The density of states near the Fermi level and work function shown here for 9 films that contain titanium were not measured but calculated, with PBEsol as implemented in VASP. The crystal structures had been relaxed beforehand with PBE.

| crystal | crystal structure | film | DOS within 0.2 eV of the Fermi level (states/eV per atom) | work function (eV) |
|---|---|---|---|---|
| TiVCo2Si2(100) | Pmn2_1 | 7.2 Å | 1.183 | 4.6 |
| TiN(001) | rock salt | 19.1 Å | 0.413 | 3.0 |
| Ti4CS(100) | I-4m2 | 8.9 Å | 0.775 | 3.6 |
| TiGe2(001) | Fddd | 6.6 Å | 1.081 | 4.2 |
| Ti3Ag(111) | Cu3Au type | 9.5 Å | 1.700 | 4.2 |
| TiMo2(010) | Fmmm | 11.4 Å | 1.087 | 4.6 |
| TiTaSi2(100) | – | 7 Å, Ta at the surface | 0.691 | 4.1 |
| ZrTiGe2(010) | Amm2 | 5.8 Å | 0.899 | 3.9 |
| Ti2SiGe3(100) | C2 | 4.3 Å | 0.791 | 4.5 |

The highest density of states near the Fermi level in the table was found for Ti3Ag(111) (1.700 states/eV per atom), the lowest for TiN(001) (0.413 states/eV per atom). A tendency was apparent for the work function to be larger in crystals whose density of states near the Fermi level was higher. An exception to this tendency was Ti3Ag(111): its density of states near the Fermi level was higher than that of TiMo2(010) (1.700 states/eV per atom against 1.087 states/eV per atom), yet its work function was smaller (4.2 eV against 4.6 eV).